## Table of density and mean nearest-neighbour distance for crystals of two elements

The values of density and mean nearest-neighbour distance shown here for 17 crystals of two elements come from PBE calculations carried out in GPAW 26.7.0. Because PBE generally overestimates volumes a little, the densities it gives are slightly too low.

```
crystal	structure	density (g/cm³)	mean nearest-neighbour distance (Å)
SiGe3	Imm2	4.448	2.43
SiGe3	P-6m2	4.447	2.44
AgI	CsCl type	6.803	3.34
Y3Al2	P4_2/mnm	4.111	3.01
ZrW2	cubic Laves	13.624	2.86
Rb2Se5	P2_12_12_1	3.748	2.70
NbP	rock salt	6.315	2.53
RbC8	Fddd	2.488	1.63
Mn5Ga3	P6_3/mcm	7.196	2.49
Ir2B3	C2/m	13.626	2.01
Ca2Bi	I4/mmm	4.766	3.28
SeO2	P4_2/mnm	5.059	2.06
AgI	zinc blende	5.319	2.88
CuPt	CsCl type	15.487	2.62
SbTe4	P4/mcc	6.254	2.92
Li5Sb	R32	2.355	2.88
Cu3As	Cu3Au type	8.275	2.66
```

Of all the entries, AgI (CsCl type) comes out with the largest mean nearest-neighbour distance (3.34 Å) and RbC8 with the smallest mean nearest-neighbour distance (1.63 Å). Across these crystals, the density and the mean nearest-neighbour distance do not appear to be related in any obvious way.